Table of volume per atom, lattice parameter c and band gap: crystals of space group R-3m that contain oxygen

The table collects calculated volume per atom, lattice parameter c and band gap for 14 crystals of space group R-3m that contain oxygen. The method was vdW-DF-C09, and the program SIESTA. The mean atomic mass is not a result of the calculations. It follows directly from the chemical formula.

```
crystal     volume per atom (Å³)  mean atomic mass (u)  c (Å)  band gap (eV)
GaAgO2                     11.33                    52  17.64           0.00
LiVO2                       8.28                    22  14.90           0.00
CoPtO2                     10.18                    72  17.84           0.00
GaHO2                       7.88                    26  13.13           0.88
LiCoO2                      7.99                    24  13.85           0.88
HgPbO2                     20.08                   110  19.83           0.98
LiRhO2                      9.40                    35  13.96           1.36
MgZn3Ge2O8                 10.44                    35  14.52           1.49
Mg3ZnGe2O8                 10.34                    29  14.35           2.13
SrHgO2                     19.47                    80  19.14           2.14
BaHgO2                     22.74                    92  19.50           2.17
NaGaO2                     10.46                    31  16.02           3.07
KGaO2                      12.19                    35  17.87           3.18
NaScO2                     11.63                    25  16.22           4.04
```

Of all the crystals listed, HgPbO2 has the largest lattice parameter c (19.83 Å) and GaHO2 the smallest (13.13 Å). Crystals with a larger lattice parameter c mostly have a larger volume per atom as well. Compare CoPtO2 with NaGaO2. The lattice parameter c of CoPtO2 is 17.84 Å, that of NaGaO2 16.02 Å, and yet the volume per atom of CoPtO2 (10.18 Å³) is smaller than that of NaGaO2 (10.46 Å³). Another counter-example is provided by LiVO2 and Mg3ZnGe2O8. Of the two, LiVO2 has the larger lattice parameter c (14.90 Å against 14.35 Å), but its volume per atom (8.28 Å³) is smaller than that of Mg3ZnGe2O8 (10.34 Å³). Averaged over the 3 crystals that contain mercury, the lattice parameter c is 19.49 Å. Over the remaining crystals it is 15.48 Å.